Table of band gaps for crystals of space group Pnma

We calculated the band gaps of 14 crystals of space group Pnma with PBE in VASP. The table collects the results. All crystal structures were relaxed beforehand with PBEsol. The mean atomic mass follows from the formula and is not a calculated result.

```
crystal  band gap (eV)  mean atomic mass (u)
CsPbI3            2.46                144.16
TiFeO3            0.00                 30.34
NiSi              0.00                 43.39
ZrGe              0.00                 81.93
MgZrO3            4.09                 32.71
TiB               0.00                 29.34
Ba2GeO4           4.32                 58.76
Sr2Si             0.30                 67.78
Ru2P              0.00                 77.70
AlHO2             6.02                 15.00
CsPbBr3           2.85                115.96
Ba2SiO4           4.92                 52.39
Ba2SnO4           2.94                 65.34
CoB               0.00                 34.87
```

In the series Ba2SiO4 4.92 eV, Ba2GeO4 4.32 eV, Ba2SnO4 2.94 eV, one element moves down its group and the band gap decreases at each step. The mean atomic mass and the band gap show no clear relation in this table.